Results for sheets that contain tantalum: energy above the bulk, density of states near the Fermi level and mean nearest-neighbour distance

For 8 sheets that contain tantalum, the table gives the energy above the bulk, density of states near the Fermi level and mean nearest-neighbour distance as calculated with rVV10 in the unnamed plane-wave code.

\begin{tabular}{lrrrr}
\hline
crystal & form & energy above the bulk (J/m²) & DOS within 0.2 eV of the Fermi level (states/eV per atom) & mean nearest-neighbour distance (Å) \\
\hline
TaTeS & single layer & 0.5 & 1.039 & 2.6122 \\
TaMoSe4 & 3 layers & 0.5 & 0.619 & 2.5939 \\
Ti2TaSe6 & single layer & 0.4 & 0.491 & 2.5872 \\
TaMo3Se8 & single layer & 0.5 & 0.441 & 2.5762 \\
TaMo4Se10 & single layer & 0.5 & 0.469 & 2.5725 \\
TaNbPdSe6 & single layer & 0.4 & 0.155 & 2.5694 \\
TaS2 & 5 layers & 0.5 & 0.553 & 2.4980 \\
HfTaNb2S8 & 2 layers & 0.5 & 0.395 & 2.4974 \\
\hline
\end{tabular}

Of the crystals listed, TaTeS has the highest density of states near the Fermi level, at 1.039 states/eV per atom, and TaNbPdSe6 the lowest density of states near the Fermi level, at 0.155 states/eV per atom. Where the density of states near the Fermi level is higher, the mean nearest-neighbour distance is mostly larger too. An exception is TaS2: its density of states near the Fermi level is higher than that of TaMo3Se8 (0.553 states/eV per atom against 0.441 states/eV per atom), yet its mean nearest-neighbour distance is smaller (2.4980 Å against 2.5762 Å). The 3 crystals that contain sulfur have a mean density of states near the Fermi level of 0.662 states/eV per atom, the others one of 0.435 states/eV per atom.